Elastic constant C12 and Poisson's ratio of crystals with the Heusler structure

Let's start with the table. It has 15 crystals with the Heusler structure, and the elastic constant C12 and Poisson's ratio for each come from calculations with PET-OMAD-S in UPET 0.3.1.

```json
[
  {"crystal": "Li2AgSn", "C12 (GPa)": 43, "Poisson's ratio": 0.32},
  {"crystal": "ScNi2Sn", "C12 (GPa)": 112, "Poisson's ratio": 0.32},
  {"crystal": "MgNi2Sn", "C12 (GPa)": 106, "Poisson's ratio": 0.32},
  {"crystal": "MgScAg2", "C12 (GPa)": 66, "Poisson's ratio": 0.33},
  {"crystal": "HfInCu2", "C12 (GPa)": 107, "Poisson's ratio": 0.33},
  {"crystal": "LiCu2Ge", "C12 (GPa)": 92, "Poisson's ratio": 0.33},
  {"crystal": "ScGaNi2", "C12 (GPa)": 122, "Poisson's ratio": 0.36},
  {"crystal": "Al2CuRh", "C12 (GPa)": 147, "Poisson's ratio": 0.37},
  {"crystal": "RuWGe2", "C12 (GPa)": 174, "Poisson's ratio": 0.38},
  {"crystal": "HfInAg2", "C12 (GPa)": 109, "Poisson's ratio": 0.40},
  {"crystal": "ScGaPd2", "C12 (GPa)": 126, "Poisson's ratio": 0.41},
  {"crystal": "HfInAu2", "C12 (GPa)": 132, "Poisson's ratio": 0.41},
  {"crystal": "LaMg2Ag", "C12 (GPa)": 39, "Poisson's ratio": 0.42},
  {"crystal": "HfAlPd2", "C12 (GPa)": 144, "Poisson's ratio": 0.43},
  {"crystal": "LiLuCu2", "C12 (GPa)": 65, "Poisson's ratio": 0.46}
]
```

- The elastic constant C12 spans from 39 GPa for LaMg2Ag up to 174 GPa for RuWGe2.
- Elastic constant C12 and Poisson's ratio don't seem to be connected in any clear way for these crystals.
- In the series HfInCu2 107 GPa, HfInAg2 109 GPa, HfInAu2 132 GPa, one element is swapped for the next one down its group, and the elastic constant C12 increases at each step.